Below are calculated values for 14 crystals of space group Pmn2_1. The table gives the formation energies, computed with PBE in GPAW. The mean atomic mass is not a result of the calculations. It follows from the formula.

| crystal | formation energy (eV/atom) | mean atomic mass (u) |
|---|---|---|
| Ti2CoNiSi2 | −0.8212 | 44.92 |
| ScNbSn2 | −0.2094 | 93.82 |
| PdIrSi2 | −0.6228 | 88.70 |
| PtIrSi2 | −0.7033 | 110.87 |
| BaSrZr2O6 | −3.2841 | 50.34 |
| Zn6TeCN2 | 0.2785 | 55.99 |
| CdHgSb2S4Cl2 | −0.4909 | 75.57 |
| GaNi2Bi | −0.1147 | 99.02 |
| NiIrSi2 | −0.6078 | 76.77 |
| CaMgB8 | −0.2115 | 15.09 |
| Ti2Co2SiGe | −0.7050 | 52.39 |
| CaPbH4 | −0.0299 | 41.88 |
| NbVSe5 | −0.4778 | 76.96 |
| MgZnTe2 | −0.6553 | 86.22 |

Of all crystals in the table, Zn6TeCN2 has the highest formation energy and BaSrZr2O6 the lowest. In this table, the formation energy and the mean atomic mass show no clear relation. A similar formation energy does not mean a similar mean atomic mass. ScNbSn2 has −0.2094 eV/atom and CaMgB8 has −0.2115 eV/atom, but their mean atomic masses are 93.82 u and 15.09 u. Consider the series NiIrSi2 −0.6078 eV/atom, PdIrSi2 −0.6228 eV/atom, PtIrSi2 −0.7033 eV/atom. One element moves down its group, and the formation energy goes down each time.